Data on crystals of space group I4/mcm: maximum zone-centre phonon frequency without LO shift and mean nearest-neighbour distance

This table collects calculated maximum zone-centre phonon frequency without LO shift and mean nearest-neighbour distance for 10 crystals of space group I4/mcm, obtained with MACE-MPA-0 as implemented in MACE. No calculation is needed for the mean atomic mass, which is determined by the formula.

```
crystal  max. phonon at Γ, no LO shift (cm⁻¹)  mean nearest-neighbour distance (Å)  mean atomic mass (u)
ZrZnO3                                 886.64                                2.135                    41
Ca3TiO5                                808.75                                2.088                    28
Zr2Cu                                  184.11                                2.762                    82
TlSe                                   183.70                                2.937                   142
Zr2Ni                                  174.47                                2.725                    80
LuYO3                                  823.91                                2.187                    62
VCdO3                                  715.13                                2.031                    42
MnCdO3                                 515.93                                2.027                    43
YScO3                                  788.81                                2.117                    36
Co2Ir                                  242.56                                2.340                   103
```

Where the mean nearest-neighbour distance is larger, the mean atomic mass is in most cases higher too. This does not hold for YScO3 and MnCdO3. The mean nearest-neighbour distance of YScO3 is larger (2.117 Å against 2.027 Å), while its mean atomic mass is lower (36 u against 43 u).